## Density and volume per atom for a set of crystals of three elements

The following values of density and volume per atom were calculated for 9 crystals of three elements with PET-OMat-S, using UPET. The mean atomic mass is derived from the formula of each crystal and is not a calculated quantity.

```
crystal           density (g/cm³)  volume per atom (Å³)  mean atomic mass (u)
TaNbMo (P3m1)               11.79                 17.37                 123.3
Mn2NiPd (P4/mmm)             8.36                 13.65                  68.7
WTeO6 (R-3)                  6.57                 12.88                  50.9
Sc2Ge2Te5 (Cm)               5.46                 29.53                  97.0
Zn3BeTe4 (P3m1)              5.34                 27.84                  89.4
La2Al3In (Pmm2)              5.17                 25.35                  78.9
LiSbSe2 (P4/mmm)             5.12                 23.23                  71.7
AlSb2P3 (Imm2)               4.84                 20.77                  60.6
TiVO4 (P2_1/c)               4.29                 10.50                  27.1
```

The largest volume per atom in the table belongs to Sc2Ge2Te5, at 29.53 Å³. The smallest volume per atom belongs to TiVO4, at 10.50 Å³. Where the mean atomic mass is higher, the volume per atom is usually larger as well. The tendency does not hold for TaNbMo and La2Al3In. The mean atomic mass of TaNbMo is higher, 123.3 u against 78.9 u, but its volume per atom, 17.37 Å³, is smaller than that of La2Al3In, 25.35 Å³.